The table listed the energy above the bulk, layer spacing, band gap and mean nearest-neighbour distance of 8 sheets that contain antimony, calculated with rVV10 in the unnamed plane-wave code.

```
crystal         form  energy above the bulk (J/m²)  layer spacing (Å)  band gap (eV)  mean nearest-neighbour distance (Å)
GeSb2Te4    2 layers                          0.52            14.1296          0.000                                 3.02
GeSb2Te3Se  2 layers                          0.59            13.9138          0.000                                 2.97
BiSbTeSe2   2 layers                          0.44             9.8307          0.484                                 2.96
SnBiSbSe4   2 layers                          0.42            13.2018          0.324                                 2.94
CdAgSb3     3 layers                          0.56             8.5199          0.000                                 2.94
ScSbTe2Se   3 layers                          0.49            10.0324          0.000                                 2.89
SbSe2       2 layers                          0.50             5.0652          0.742                                 2.57
SbS2        4 layers                          0.59             5.2306          0.954                                 2.36
```

A larger mean nearest-neighbour distance mostly went together with a larger layer spacing. The tendency did not hold for BiSbTeSe2 and SnBiSbSe4. With a larger mean nearest-neighbour distance (2.96 Å against 2.94 Å), BiSbTeSe2 nevertheless had the smaller layer spacing of the two (9.8307 Å against 13.2018 Å).